Calculated change in volume per atom, density of states near the Fermi level and distance to the site's neighbours of point defects in crystals that contain titanium

This table contains change in volume per atom, density of states near the Fermi level and distance to the site's neighbours of 13 point defects in crystals that contain titanium, computed at the PBEsol level with VASP 6.6.1.

| crystal | crystal structure | defect | change in volume (%) | DOS within 0.4 eV of the Fermi level (states/eV per atom) | mean distance to neighbours (Å) |
|---|---|---|---|---|---|
| TiMoN | I4_1md | 25% Bi | 11.9 | 0.7 | 2.6129 |
| Hf2Ti3CN4 | R3m | 25% S | 10.4 | 0.4 | 2.5800 |
| Ti2CuAu | P4mm | 25% Zr | 5.1 | 0.6 | 2.9551 |
| Ti3Mo3Si2C4 | P3m1 | 16.7% Hf | 1.8 | 0.4 | 2.1926 |
| HfTiCO | R3m | Zr-doped, cell of 28 atoms | 1.7 | 0.4 | 2.2689 |
| ZrTiN2 | P4/mmm | Hf-doped, cell of 32 atoms | 1.1 | 0.4 | 2.2256 |
| Hf3Ti4TaSi8 | Pm | 6.25% Al | 0.8 | 0.4 | 2.6414 |
| Hf5TiN6 | P4/mmm | 20% Zr | 0.7 | 0.3 | 2.2529 |
| TiSi | Cmmm | 12.5% Ge, +1.2% biaxial strain in the (100) plane | 0.7 | 0.6 | 2.7601 |
| Ti2AuPd | Pmm2 | 12.5% Ga | −0.5 | 1.1 | 2.7798 |
| TiNbSi4 | C2/m | 25% W | −0.6 | 0.4 | 2.6597 |
| Ti2InC | P6_3/mmc | 25% Ag | −1.6 | 0.5 | 3.0040 |
| TiH | rock salt | Fe-doped, cell of 32 atoms | −2.5 | 0.8 | 1.9827 |

Across the table, the change in volume per atom shows no clear dependence on the density of states near the Fermi level. Among the listed crystals, 4 contain nitrogen. Their mean change in volume per atom is 6.0 %, compared with 0.5 % for the rest.